Results for crystals that contain lithium: effective electron mass and band gap

For 9 crystals that contain lithium, I calculated the effective electron mass and band gap with PBE as implemented in Elk. The results are collected in the following table. I took the geometries from a prior relaxation with PBEsol. The column with the mean atomic mass is determined by the formula of each crystal rather than by the calculations.

```
crystal	structure	mean atomic mass (u)	electron mass (mₑ)	band gap (eV)
LiAlO2	R-3m	16.5	0.519	6.46
LiGaF4	P-43m	25.4	0.723	5.71
Na3LiH4	Pm-3m	10.0	0.643	3.59
Li2S	antifluorite	15.3	0.400	3.37
Li2Se	antifluorite	31.0	0.374	2.95
Li2ZrN2	P-3m1	26.6	0.723	1.75
Li3Sb	Fm-3m	35.6	0.361	0.72
LiAgS	half-Heusler	49.0	0.123	0.56
Li3Bi	Fm-3m	57.4	0.345	0.38
```

As a rule, though with some exceptions, I find a lower mean atomic mass for crystals whose band gap is larger. This does not hold for LiAlO2 and Na3LiH4. Although the band gap of LiAlO2 is larger (6.46 eV compared with 3.59 eV), its mean atomic mass of 16.5 u is higher than the 10.0 u of Na3LiH4. Likewise, LiGaF4 does not follow the trend when compared with Li2S. With a band gap of 5.71 eV, LiGaF4 exceeds the 3.37 eV of Li2S, while its mean atomic mass (25.4 u) is higher than the 15.3 u found for Li2S.